### Surface energy and mean nearest-neighbour distance of films that contain aluminium

The table gives calculated values for 18 films that contain aluminium. It shows the surface energy and mean nearest-neighbour distance. We used PET-OMat-S in UPET for all of them.

| crystal | crystal structure | film | surface energy (J/m²) | mean nearest-neighbour distance (Å) |
|---|---|---|---|---|
| ScAl2Ga3N6(10-10) | P31m | 9.8 Å | 1.91 | 1.8922 |
| Al2GaAsN2(100) | I-4m2 | 10.1 Å | 0.71 | 1.9951 |
| AlCoCu(110) | half-Heusler | 5.8 Å | 1.32 | 2.3618 |
| Al2CoNi(001) | P2_1 | 9.1 Å | 2.46 | 2.3827 |
| Al3Co2(100) | C2/m | 11.1 Å | 1.24 | 2.3990 |
| Al2NiPt(100) | Pmn2_1 | 6.2 Å | 1.56 | 2.4801 |
| Al3NiRu(110) | I4mm | 4.3 Å | 1.67 | 2.4909 |
| NbAl2Ni(100) | I-4m2 | 7.6 Å | 1.72 | 2.5222 |
| ZnAl4Pt(100) | I422 | 9.2 Å | 0.92 | 2.5483 |
| Al3Ni2Au3(110) | P4mm | 11.5 Å | 0.79 | 2.5642 |
| AlRu(110) | CsCl type | 6.4 Å | 2.11 | 2.5788 |
| MnAl(101) | P4/mmm | 6.4 Å | 1.67 | 2.5976 |
| AlPt(110) | P4/mmm | 13.7 Å | 0.80 | 2.6399 |
| AlGa(10-10) | R-3m | 5.0 Å | 0.59 | 2.6493 |
| Al6Ni(11-20) | R-3m | 4.2 Å | 1.12 | 2.6577 |
| LiAl(110) | Fd-3m | 11.2 Å | 0.72 | 2.7176 |
| TaAl3(100) | I4/mmm | 9.7 Å | 1.95 | 2.7240 |
| LuYMgAl(110) | F-43m | 10.2 Å | 1.00 | 3.1002 |

In this table, the surface energy and the mean nearest-neighbour distance do not seem to be related. The surface energy of Al2GaAsN2(100) (0.71 J/m²) is close to that of LiAl(110) (0.72 J/m²). The mean nearest-neighbour distance is not close, though. It is 1.9951 Å for Al2GaAsN2(100) and 2.7176 Å for LiAl(110).